### Results for crystals that contain oxygen: mean nearest-neighbour distance, elastic constant C44 and Poisson's ratio

The table lists the mean nearest-neighbour distance, elastic constant C44 and Poisson's ratio of 9 crystals that contain oxygen, calculated with LDA in CP2K.

```json
[
  {"crystal": "LaAlO3 (cubic perovskite)", "mean nearest-neighbour distance (Å)": 2.03, "C44 (GPa)": 177.30, "Poisson's ratio": 0.217},
  {"crystal": "AlInO3 (cubic perovskite)", "mean nearest-neighbour distance (Å)": 1.97, "C44 (GPa)": 109.52, "Poisson's ratio": 0.292},
  {"crystal": "CdO (rock salt)", "mean nearest-neighbour distance (Å)": 2.33, "C44 (GPa)": 48.03, "Poisson's ratio": 0.353},
  {"crystal": "ScSbO4 (I4_1/amd)", "mean nearest-neighbour distance (Å)": 1.92, "C44 (GPa)": 67.75, "Poisson's ratio": 0.382},
  {"crystal": "ZrGeO4 (I-4m2)", "mean nearest-neighbour distance (Å)": 1.91, "C44 (GPa)": 40.10, "Poisson's ratio": 0.363},
  {"crystal": "MgTiO3 (R-3)", "mean nearest-neighbour distance (Å)": 1.89, "C44 (GPa)": 85.74, "Poisson's ratio": 0.282},
  {"crystal": "SnO (rock salt)", "mean nearest-neighbour distance (Å)": 2.50, "C44 (GPa)": 18.88, "Poisson's ratio": 0.387},
  {"crystal": "ScNO4 (I4_1/amd)", "mean nearest-neighbour distance (Å)": 1.49, "C44 (GPa)": 87.97, "Poisson's ratio": 0.296},
  {"crystal": "SnO2 (Pa-3)", "mean nearest-neighbour distance (Å)": 2.07, "C44 (GPa)": 121.82, "Poisson's ratio": 0.269}
]
```

The Poisson's ratio is highest for SnO, at 0.387, and lowest for LaAlO3, at 0.217. The Poisson's ratio and the elastic constant C44 tend to move in opposite directions. Where the Poisson's ratio is higher, the elastic constant C44 is mostly lower. Compare AlInO3 and MgTiO3. The Poisson's ratio is 0.292 for AlInO3 and 0.282 for MgTiO3, and the elastic constant C44 is 109.52 GPa for AlInO3 and 85.74 GPa for MgTiO3. The crystal with the higher Poisson's ratio thus has the higher elastic constant C44, against the tendency.